Crystals that contain titanium and their effective electron mass, formation energy, density and mean nearest-neighbour distance

Listed here are 10 crystals that contain titanium together with their effective electron mass, formation energy, density and mean nearest-neighbour distance. The calculations used AM05 as implemented in SIESTA.

\begin{tabular}{lrrrr}
\hline
crystal & electron mass (mₑ) & formation energy (eV/atom) & density (g/cm³) & mean nearest-neighbour distance (Å) \\
\hline
TiHgN2 (P3m1) & 0.430 & -0.515 & 8.11 & 1.954 \\
K8TiPbO8 (P1) & 0.921 & -1.804 & 3.22 & 2.269 \\
NaTiAgO3 (C2/c) & 0.529 & -1.944 & 4.67 & 2.037 \\
Ti4GeSnO12 (C222) & 2.721 & -2.502 & 2.69 & 1.797 \\
TiGeO4 (P-42\_1m) & 1.298 & -2.376 & 5.07 & 1.922 \\
Ba2ZrTiO6 (Fm-3m) & 0.569 & -3.352 & 6.23 & 2.174 \\
Ti4SN4O (Cm) & 1.024 & -1.682 & 2.94 & 1.911 \\
TiTlAsSe5 (P-1) & 0.707 & -0.498 & 5.12 & 2.502 \\
CaTiO3 (Amm2) & 0.668 & -3.306 & 3.93 & 1.977 \\
KLaTi2O6 (I-42m) & 0.976 & -3.211 & 5.22 & 2.082 \\
\hline
\end{tabular}

Effective electron mass does not follow formation energy in any clear way here. At the top of the range in formation energy stands TiTlAsSe5 with −0.498 eV/atom. At the bottom stands Ba2ZrTiO6 with −3.352 eV/atom.